### Crystals of two elements: density of states near the Fermi level, density, formation energy and mean nearest-neighbour distance

Using PBEsol as implemented in the unnamed plane-wave code, the density of states near the Fermi level, density, formation energy and mean nearest-neighbour distance of 10 crystals of two elements were calculated. The results are shown below.

| crystal | structure | DOS within 0.2 eV of the Fermi level (states/eV per atom) | density (g/cm³) | formation energy (eV/atom) | mean nearest-neighbour distance (Å) |
|---|---|---|---|---|---|
| PtGe | Pnma | 0.24 | 13.74 | -0.508 | 2.4846 |
| NiGe | NiAs type | 0.47 | 8.01 | -0.334 | 2.4054 |
| V2Si | P6_3/mmc | 1.12 | 5.68 | -0.414 | 2.4453 |
| Th2Tl | I4/mcm | 1.03 | 12.42 | -0.114 | 3.2016 |
| Nb2Te3 | C2/m | 0.63 | 7.97 | -0.470 | 2.7721 |
| Cu5Sn | C2 | 0.29 | 9.32 | 0.014 | 2.5850 |
| Li2Ga | Cmcm | 0.24 | 3.09 | -0.308 | 2.6274 |
| MnNi2 | I4/mmm | 1.51 | 9.26 | 0.002 | 2.4256 |
| CaNi2 | cubic Laves | 0.91 | 5.93 | -0.177 | 2.6423 |
| Ga2Re | P6_3/mmc | 0.34 | 11.41 | 0.333 | 2.4861 |

In this table, the mean nearest-neighbour distance and the density of states near the Fermi level show no clear relation to each other.